The table lists the band gap and formation energy of 9 crystals of space group I-4m2, calculated with AM05 in Quantum ESPRESSO.

| crystal | band gap (eV) | formation energy (eV/atom) |
|---|---|---|
| ScTaO4 | 2.7 | -3.147 |
| YTaO4 | 2.5 | -3.159 |
| TaAlO4 | 2.3 | -2.807 |
| CaZn2O3 | 1.5 | -1.793 |
| MgZn2O3 | 1.4 | -1.761 |
| B3PN2 | 1.1 | -0.543 |
| In2BP3 | 0.2 | 0.060 |
| In3AsP2 | 0.2 | -0.208 |
| In3Sb2As | 0.0 | -0.117 |

Of the crystals in the table, ScTaO4 has the largest band gap (2.7 eV) and In3Sb2As the smallest band gap (0.0 eV). Crystals with a larger band gap tend to have a lower formation energy. ScTaO4 departs from this trend. Its band gap is larger than that of YTaO4 (2.7 eV against 2.5 eV), yet its formation energy is higher (-3.147 eV/atom against -3.159 eV/atom). Separating the 3 crystals that contain indium from the rest gives a mean band gap of 0.1 eV for this group and 1.9 eV for the remainder.